## Crystals of four elements and their minimum direct gaps

For this table we took 8 crystals of four elements and ran PBEsol+D3(BJ) calculations in Quantum ESPRESSO to get their minimum direct gaps. The structures we used had already been relaxed with r2SCAN, a different method from the one used here. The mean atomic mass in the table was not a calculated result. It followed directly from the formula.

```
crystal      structure  mean atomic mass (u)  minimum direct gap (eV)
Al3Ga2Sb4As       Imm2                 78.24                     0.43
MgIn4CdSe8       F-43m                 87.70                     0.43
AlIn3As2P2        Pmm2                 72.90                     0.46
AlIn2AsP2         P3m1                 65.58                     0.54
MgCd2HgS4        I-42m                 72.24                     1.05
NaAuC2N2           R-3                 45.33                     1.32
Al3Ga2AsP4        Imm2                 41.92                     1.44
Al2GaInN4           Pm                 36.82                     1.72
```

The mean atomic mass alone did not settle the minimum direct gap. AlIn3As2P2 at 72.90 u and MgCd2HgS4 at 72.24 u were close in mean atomic mass, yet their minimum direct gaps were 0.46 eV and 1.05 eV. There was a rough trend the other way round: a higher mean atomic mass tended to come with a smaller minimum direct gap. One exception was MgCd2HgS4 against AlIn2AsP2. MgCd2HgS4 had the higher mean atomic mass (72.24 u against 65.58 u), yet its minimum direct gap was larger, 1.05 eV against 0.54 eV.